### Computed defect formation energy, density of states near the Fermi level and outward shift of the neighbours for a set of point defects in crystals that contain silicon

For 9 point defects in crystals that contain silicon, the defect formation energy, density of states near the Fermi level and outward shift of the neighbours were calculated with r2SCAN, using the unnamed plane-wave code. The results are gathered in the table below.

```
crystal      crystal structure                                             defect  defect formation energy (eV)  DOS within 0.4 eV of the Fermi level (states/eV per atom)  mean outward shift of neighbours (Å)
Ba2SrSi6                   P-1         Si vacancy (site 1 of 3), cell of 35 atoms                          1.07                                                      0.295                                  −0.1
Nb10Si6C                 P-31m  Si-on-Nb antisite (site 1 of 3), cell of 34 atoms                          1.83                                                      0.433                                   0.0
TiNbSi4                   F222                       Ti vacancy, cell of 35 atoms                          4.14                                                      0.295                                   0.0
Si3Sn                     R-3m        Si vacancy (next to 4 Si), cell of 31 atoms                          3.49                                                      0.150                                   0.0
HfTiSi2Ge2                F222                       Si vacancy, cell of 35 atoms                          1.93                                                      0.408                                   0.0
Sc2AlSi2                P4/mbm                Si-on-Sc antisite, cell of 30 atoms                          4.06                                                      0.374                                   0.0
Zr2PtIr3Si4              P-4m2                       Zr vacancy, cell of 29 atoms                          3.64                                                      0.400                                   0.0
ZrTi3Si8                  Amm2  Zr-on-Ti antisite (site 1 of 2), cell of 36 atoms                         −0.04                                                      0.259                                   0.1
ZrPt3Si4                    Pm  Pt-on-Si antisite (site 4 of 4), cell of 32 atoms                         −0.11                                                      0.373                                   0.1
```

Among the crystals in the table, the Si-on-Nb antisite in Nb10Si6C has the highest density of states near the Fermi level (0.433 states/eV per atom), and the Si vacancy in Si3Sn has the lowest density of states near the Fermi level (0.150 states/eV per atom). The outward shift of the neighbours and the density of states near the Fermi level seem to vary independently of each other in this table.